Bulk modulus, shear modulus and volume per atom for a set of crystals that contain scandium

For 20 crystals that contain scandium, the table shows the bulk modulus, shear modulus and volume per atom. These were obtained from SevenNet-0 calculations in SevenNet.

```
crystal             bulk modulus (GPa)  shear modulus (GPa)  volume per atom (Å³)
YSc7N8 (Cmmm)                    195.8                103.9                 11.93
Sc6GaInN8 (C2/m)                 195.9                103.6                 11.49
Sc2TaNbO8 (Pmmm)                 177.9                 78.1                 12.29
YSc2AlO6 (R-3)                   144.2                 75.9                 12.09
Sc2Zr2O7 (Fd-3m)                 174.7                 68.7                 12.48
LuScSi2O7 (C2/c)                 151.5                 64.4                 12.29
ScInSi2O7 (C2/c)                 149.9                 61.7                 12.13
ScInSi2O7 (C2/m)                 149.9                 61.3                 12.14
La2ScInO6 (P2_1/c)               140.8                 59.5                 14.01
Sc2AlCu3O6 (C2/m)                138.8                 50.3                 12.10
ScHfCo4 (F-43m)                  153.4                 42.9                 13.45
Sc2AgGeN4 (P-6m2)                152.8                 36.5                 13.41
Sc2GaInS6 (R3)                    76.3                 24.6                 21.04
LaScAl4 (Pmma)                    76.7                 24.5                 20.45
LaScAl4 (F-43m)                   77.7                 24.2                 20.49
ScTe (NiAs type)                  64.4                 23.8                 25.60
NaLiSc2F8 (P2/m)                  59.4                 15.7                 12.16
Sc2GaInSe6 (R3)                   61.0                 15.0                 24.57
ScAuTe2 (R-3m)                    37.9                 11.8                 33.27
ScBiSb2Te4Se2 (Pm)                12.4                  5.7                 32.39
```

In most cases, a higher shear modulus goes with a higher bulk modulus. The tendency fails for YSc2AlO6 and ScHfCo4. Of the two, YSc2AlO6 has the higher shear modulus, with 75.9 GPa against 42.9 GPa. But the bulk modulus of YSc2AlO6 is lower: 144.2 GPa against 153.4 GPa. Likewise, La2ScInO6 has a higher shear modulus than Sc2AgGeN4 (59.5 GPa and 36.5 GPa). Its bulk modulus does not follow. It is lower, with 140.8 GPa for La2ScInO6 and 152.8 GPa for Sc2AgGeN4. At the top of the range in bulk modulus stands Sc6GaInN8, with 195.9 GPa. At the bottom stands ScBiSb2Te4Se2, with 12.4 GPa. If only the 3 crystals that contain tellurium are counted, the mean bulk modulus is 38.2 GPa. The other crystals give a mean of 133.9 GPa.